Below are mean nearest-neighbour distance, density, formation energy and maximum zone-centre phonon frequency without LO shift of 12 crystals of space group Pmn2_1. They come from SevenNet-0 calculations run in SevenNet.

```
crystal     mean nearest-neighbour distance (Å)  density (g/cm³)  formation energy (eV/atom)  max. phonon at Γ, no LO shift (cm⁻¹)
NaBiSeS                                  2.8676            5.623                     −0.6155                                 213.0
AlCuTe2                                  2.5828            5.104                     −0.3200                                 326.3
Ti2Pd2SiGe                               2.5239            7.353                     −0.8109                                 329.8
ZrNiGe2                                  2.4966            7.398                     −0.4917                                 280.9
Mo2AsP                                   2.4938            7.791                     −0.5324                                 345.4
ZrNiSi2                                  2.4890            5.929                     −0.6462                                 373.4
PtRuSiGe                                 2.4449           10.845                     −0.5715                                 323.0
Mo2SiC                                   2.2208            7.450                     −0.2024                                 694.2
Co2W2CS                                  2.0461           12.563                      0.0725                                 573.5
NiPdB                                    2.0060            8.642                     −0.1880                                 558.7
MnCoB2                                   1.9544            7.014                     −0.4243                                 739.2
LuTaO4                                   1.9465            5.419                     −3.2220                                 948.6
```

On the whole, the maximum zone-centre phonon frequency without LO shift drops as the mean nearest-neighbour distance rises. The tendency does not hold for AlCuTe2 and ZrNiGe2. AlCuTe2 has a larger mean nearest-neighbour distance (2.5828 Å vs. 2.4966 Å). Its maximum zone-centre phonon frequency without LO shift is nonetheless higher (326.3 cm⁻¹ vs. 280.9 cm⁻¹). The mean maximum zone-centre phonon frequency without LO shift is 311.2 cm⁻¹ among the 3 crystals that contain germanium. It is 530.3 cm⁻¹ among the others. For the maximum zone-centre phonon frequency without LO shift, NaBiSeS marks the low end of the table and LuTaO4 the high end.